The density of states near the Fermi level and maximum atomic spin moment given here for 6 point defects in crystals that contain vanadium are calculated values (r2SCAN+rVV10, the unnamed code). The calculations used crystal structures that had been relaxed with PBE+D3(BJ).

| crystal | crystal structure | defect | DOS within 0.4 eV of the Fermi level (states/eV per atom) | max. spin moment of an atom (μB) |
|---|---|---|---|---|
| ScVSe2S2 | P3m1 | S-on-Se antisite (next to 3 Sc), cell of 24 atoms | 0.36 | 0.94 |
| V2TeSeS2 | P3m1 | V vacancy (next to 6 S), cell of 35 atoms | 0.31 | 0.96 |
| VWS4 | Amm2 | V-on-W antisite, −3% biaxial strain in the (10-10) plane, cell of 24 atoms | 0.28 | 0.82 |
| VSeS | P-6m2 | Se vacancy (site 2 of 2), cell of 35 atoms | 0.28 | 1.59 |
| VWSeS3 | P3m1 | Cr-doped, cell of 24 atoms | 0.22 | 1.74 |
| VWSe2S2 | P3m1 | Se-on-S antisite (next to 3 V), cell of 24 atoms | 0.15 | 0.91 |

Among the listed crystals, the density of states near the Fermi level is highest for the S-on-Se antisite in ScVSe2S2 (0.36 states/eV per atom) and lowest for the Se-on-S antisite in VWSe2S2 (0.15 states/eV per atom). No clear relation between the maximum atomic spin moment and the density of states near the Fermi level is apparent in this table. Averaged over the 3 crystals that contain tungsten, the density of states near the Fermi level is 0.22 states/eV per atom, while the other crystals give a mean of 0.32 states/eV per atom.